The table below covers 12 crystals of space group P6_3/mmc and gives the density of states near the Fermi level and volume per atom of each. rVV10 calculations in the unnamed plane-wave code supply every value.

```json
[
  {"crystal": "ReTe2", "DOS within 0.2 eV of the Fermi level (states/eV per atom)": 0.9, "volume per atom (Å³)": 27.31},
  {"crystal": "VTe2", "DOS within 0.2 eV of the Fermi level (states/eV per atom)": 0.3, "volume per atom (Å³)": 26.64},
  {"crystal": "SnS2", "DOS within 0.2 eV of the Fermi level (states/eV per atom)": 0.3, "volume per atom (Å³)": 23.13},
  {"crystal": "TaSe2", "DOS within 0.2 eV of the Fermi level (states/eV per atom)": 0.9, "volume per atom (Å³)": 23.06},
  {"crystal": "NbSe2", "DOS within 0.2 eV of the Fermi level (states/eV per atom)": 1.0, "volume per atom (Å³)": 23.05},
  {"crystal": "VSe2", "DOS within 0.2 eV of the Fermi level (states/eV per atom)": 0.3, "volume per atom (Å³)": 21.08},
  {"crystal": "TaS2", "DOS within 0.2 eV of the Fermi level (states/eV per atom)": 0.8, "volume per atom (Å³)": 20.15},
  {"crystal": "NiSe2", "DOS within 0.2 eV of the Fermi level (states/eV per atom)": 0.6, "volume per atom (Å³)": 19.85},
  {"crystal": "PtS2", "DOS within 0.2 eV of the Fermi level (states/eV per atom)": 0.7, "volume per atom (Å³)": 19.23},
  {"crystal": "VS2", "DOS within 0.2 eV of the Fermi level (states/eV per atom)": 0.4, "volume per atom (Å³)": 17.94},
  {"crystal": "Mn3Sn", "DOS within 0.2 eV of the Fermi level (states/eV per atom)": 0.9, "volume per atom (Å³)": 14.02},
  {"crystal": "W2N3", "DOS within 0.2 eV of the Fermi level (states/eV per atom)": 0.4, "volume per atom (Å³)": 11.52}
]
```

At 27.31 Å³, the volume per atom of ReTe2 is the largest in the table. W2N3 sits at the other end with 11.52 Å³. In these data, the volume per atom does not follow the density of states near the Fermi level in any clear way. The volume per atom climbs at each step of the series VSe2 21.08 Å³, NbSe2 23.05 Å³, TaSe2 23.06 Å³, in which one element descends its group.